# Table of formation energies for crystals that contain sulfur

I have now computed formation energies for 11 crystals that contain sulfur with PBEsol, running VASP, and the results are collected in the following table. The mean atomic mass column is taken from the formulas and not from any of the runs.

```
crystal,structure,formation energy (eV/atom),mean atomic mass (u)
Au2HgGeS4,I-42m,-0.093,99.42
InS,rock salt,-0.449,73.44
TiS2,Fd-3m,-1.335,37.33
Pb2SeS,P4/mmm,-0.535,131.36
KCuS2,Cmcm,-0.555,41.69
Mg3SeS2,R3,-1.349,36.00
MgHg3S2O2,P3m1,-0.577,90.27
Pb3SeS2,P2/m,-0.541,127.45
LiInS2,Pna2_1,-0.947,46.47
BaZrPb2S7,Imma,-0.693,78.85
MgCd4SeS4,R3m,-0.758,68.12
```

Broadly, a crystal with a higher mean atomic mass also has a higher formation energy in these results. I note an exception in Pb2SeS compared with Au2HgGeS4: its mean atomic mass is higher (131.36 u versus 99.42 u), while its formation energy is lower (-0.535 eV/atom versus -0.093 eV/atom). Calculations of this kind do not show whether all of these crystals can be made, and some of them exist only on paper.